# Computed Young's modulus, longitudinal speed of sound and transverse speed of sound for crystals that contain oxygen

The Young's modulus, longitudinal speed of sound and transverse speed of sound shown here for 9 crystals that contain oxygen were not measured but calculated, with MACE-MPA-0 as implemented in MACE.

| crystal | structure | Young's modulus (GPa) | longitudinal speed of sound (km/s) | transverse speed of sound (km/s) |
|---|---|---|---|---|
| Ba4HfNb3O12 | Im-3m | 191.02 | 6.0 | 3.28 |
| TaPbO3 | cubic perovskite | 164.32 | 5.0 | 2.40 |
| CdCu2SnO4 | P-3m1 | 69.35 | 4.8 | 2.07 |
| Ca3PbO4 | C2/m | 145.27 | 5.7 | 3.30 |
| Na5In3O4 | I4/mmm | 71.62 | 4.4 | 2.67 |
| Rb2Y2S3O | Pm | 59.29 | 4.4 | 2.53 |
| Cd2MoSiO7 | Cm | 83.80 | 5.2 | 2.54 |
| LuScTi2O6 | P-3m1 | 156.93 | 6.7 | 3.20 |
| La2AlFeO6 | P4/mmm | 259.39 | 7.0 | 3.98 |

The highest Young's modulus in the table was found for La2AlFeO6 (259.39 GPa), the lowest for Rb2Y2S3O (59.29 GPa). In most cases, a higher longitudinal speed of sound was accompanied by a higher Young's modulus. A comparison of Ca3PbO4 and TaPbO3 gave a contrary result: Ca3PbO4 had a higher longitudinal speed of sound (5.7 km/s, against 5.0 km/s for TaPbO3), but its Young's modulus was lower (145.27 GPa, against 164.32 GPa).